Computed electron affinity, ionisation energy, minimum direct gap and mean nearest-neighbour distance across films with (100) faces

Here are 8 films with (100) faces with their electron affinity, ionisation energy, minimum direct gap and mean nearest-neighbour distance, all calculated with r2SCAN in VASP 6.6.1.

| crystal | crystal structure | film | electron affinity (eV) | ionisation energy (eV) | minimum direct gap (eV) | mean nearest-neighbour distance (Å) |
|---|---|---|---|---|---|---|
| RbAuI3(100) | C2/m | 5.9 Å | 4.328 | 5.2 | 1.02 | 2.8382 |
| InCd2CuS4(100) | I-42m | 8.5 Å | 3.915 | 5.1 | 1.47 | 2.3897 |
| SiGeO4(100) | Cmmm | 6.1 Å | 4.569 | 8.6 | 4.04 | 1.7384 |
| Al2InSb3(100) | I-4m2 | 11.1 Å | 4.130 | 4.9 | 1.19 | 2.6962 |
| SiO2(100) | C222_1 | 13.0 Å | 4.525 | 7.2 | 2.62 | 1.5897 |
| Ga5As4P(100) | Imm2 | 4.0 Å | 3.569 | 5.5 | 1.97 | 2.3545 |
| NaMgSb(100) | P4/nmm | 11.5 Å | 3.025 | 4.4 | 1.33 | 2.9232 |
| Pb5SeS4(100) | C2/m | 6.2 Å | 3.891 | 4.8 | 1.00 | 2.7274 |

The ionisation energy ranges from 4.4 eV for NaMgSb(100) up to 8.6 eV for SiGeO4(100). As a rule, though not a strict one, a crystal with a higher ionisation energy has a smaller mean nearest-neighbour distance. RbAuI3(100) and Al2InSb3(100) go against this: RbAuI3(100) has the higher ionisation energy (5.2 eV against 4.9 eV), yet its mean nearest-neighbour distance is larger, 2.8382 Å against 2.6962 Å.